Below are the gap between filled and empty levels, maximum shift of a host atom and outward shift of the neighbours of 11 point defects in crystals that contain oxygen. The calculations used PBEsol as implemented in Quantum ESPRESSO.

```
crystal    crystal structure                                               defect  gap between filled and empty levels (eV)  max. shift of a host atom (Å)  mean outward shift of neighbours (Å)
LiAlO2                  R-3m                         Al vacancy, cell of 27 atoms                                       0.0                            0.1                                 0.123
ScTaPb2O6               Amm2           O vacancy (next to 2 Sc), cell of 29 atoms                                       0.9                            0.2                                 0.086
ScAl2InO6                 R3                         Sc vacancy, cell of 39 atoms                                       0.0                            0.5                                 0.155
Na5ReO6                 C2/m           Na vacancy (site 2 of 3), cell of 35 atoms                                       0.1                            0.2                                 0.067
Si2GeO6                   C2                         Ge vacancy, cell of 35 atoms                                       0.3                            0.3                                -0.150
MgZnCdO3                P3m1  O vacancy (next to 3 Cd and 3 Zn), cell of 23 atoms                                       0.9                            0.2                                -0.041
Au2O3                   Fdd2            O vacancy (2-fold site), cell of 29 atoms                                       0.7                            0.2                                -0.172
TaNbO5                Pmc2_1                  Ta-on-Nb antisite, cell of 28 atoms                                       2.8                            0.0                                 0.002
ZnO                rock salt                         Zn vacancy, cell of 31 atoms                                       0.0                            0.1                                 0.148
Al3GaO6                   R3           Al vacancy (site 3 of 3), cell of 39 atoms                                       0.0                            0.3                                 0.165
As2O5                   Fdd2            O vacancy (site 1 of 3), cell of 27 atoms                                       2.4                            0.2                                -0.147
```

The mean gap between filled and empty levels is 0.0 eV among the 3 crystals that contain aluminium and 1.0 eV among the rest. The outward shift of the neighbours and the gap between filled and empty levels tend to move in opposite directions: a larger outward shift of the neighbours usually comes with a smaller gap between filled and empty levels. The Ta-on-Nb antisite in TaNbO5 and the O vacancy in Au2O3 run counter to this tendency. The outward shift of the neighbours of the Ta-on-Nb antisite in TaNbO5 (0.002 Å) exceeds that of the O vacancy in Au2O3 (-0.172 Å), whereas the gap between filled and empty levels of the Ta-on-Nb antisite in TaNbO5 (2.8 eV) is larger than that of the O vacancy in Au2O3 (0.7 eV). The O vacancy in ScTaPb2O6 and the Ge vacancy in Si2GeO6 also go against the tendency. With 0.086 Å, the O vacancy in ScTaPb2O6 has a larger outward shift of the neighbours than the Ge vacancy in Si2GeO6 with -0.150 Å. Its gap between filled and empty levels is nevertheless larger: 0.9 eV against 0.3 eV.